This table contains the change in volume per atom and substitution energy of 11 point defects in crystals that contain sulfur. All values were obtained from calculations with PBEsol in the unnamed plane-wave code.

| crystal | crystal structure | defect | change in volume (%) | substitution energy (eV) |
|---|---|---|---|---|
| SnS2 | Fd-3m | C-doped, cell of 24 atoms | -0.502 | 5.24 |
| Mg2Zn2BeS5 | R3m | As-doped, cell of 40 atoms | 0.734 | 2.75 |
| Mg4TeS3 | Pm | Bi-doped, cell of 32 atoms | 0.240 | 2.34 |
| Ta3S5 | P1 | As-doped, cell of 32 atoms | 0.358 | 2.14 |
| Cu2ZnSnS4 | I-4 | I-doped, cell of 32 atoms | 3.137 | 1.05 |
| CuInS2 | I-42d | Fe-doped, cell of 32 atoms | -2.179 | 0.95 |
| Cd8Se3S5 | P3m1 | I-doped, cell of 48 atoms | 2.294 | 0.93 |
| GeS2 | Fdd2 | In-doped, cell of 36 atoms | -5.750 | 0.89 |
| RbLaS2 | R-3m | Lu-doped, cell of 28 atoms | -2.134 | 0.39 |
| MnHg2S3 | I-4m2 | Tl-doped, cell of 24 atoms | 1.514 | 0.36 |
| PbSbS2Br | C2/m | Cl-doped, cell of 30 atoms | 1.756 | -0.17 |

There is no evident relation in this table between the change in volume per atom of a crystal and its substitution energy. The substitution energy ranges from -0.17 eV for Cl-doped PbSbS2Br to 5.24 eV for C-doped SnS2.